# Values of ionisation energy, electron affinity and minimum direct gap for films that contain tin

This table gives calculated ionisation energy, electron affinity and minimum direct gap for 8 films that contain tin. The calculations used RPBE and were run in SIESTA. Structural relaxation preceded the calculations and was carried out with PBEsol.

```
crystal	crystal structure	film	ionisation energy (eV)	electron affinity (eV)	minimum direct gap (eV)
Si2Ge3Sn(100)	I-4m2	6.1 Å, H-capped	4.369	3.186	1.184
GeSn(0001)	R-3m	14.1 Å, H-capped	4.379	4.166	0.212
Sn3N4(0001)	P6_3/m	6.9 Å	4.942	4.666	0.295
ZnSnN2(11-20)	P3m1	3.4 Å	5.151	4.053	1.294
Cs2SnBr6(111)	Fm-3m	6.2 Å	6.079	4.204	1.883
HfSnS4(100)	P2_1	6.2 Å	6.510	4.912	1.605
HfSnO4(010)	P2_1/m	6.9 Å	6.550	3.659	2.929
GeSnO4(001)	P2_1/c	4.9 Å	7.069	5.974	1.206
```

Values of the ionisation energy extend from 7.069 eV in the case of GeSnO4(001) to 4.369 eV in the case of Si2Ge3Sn(100). There is a general tendency for the minimum direct gap to be larger when the ionisation energy is higher. Against this tendency, the minimum direct gap of GeSnO4(001) is smaller than that of Cs2SnBr6(111), 1.206 eV as opposed to 1.883 eV, even though GeSnO4(001) has the higher ionisation energy of the two (7.069 eV as opposed to 6.079 eV). The minimum direct gap of HfSnS4(100) is 1.605 eV, that of HfSnO4(010) is 2.929 eV, even though their ionisation energy is nearly identical (6.510 eV and 6.550 eV).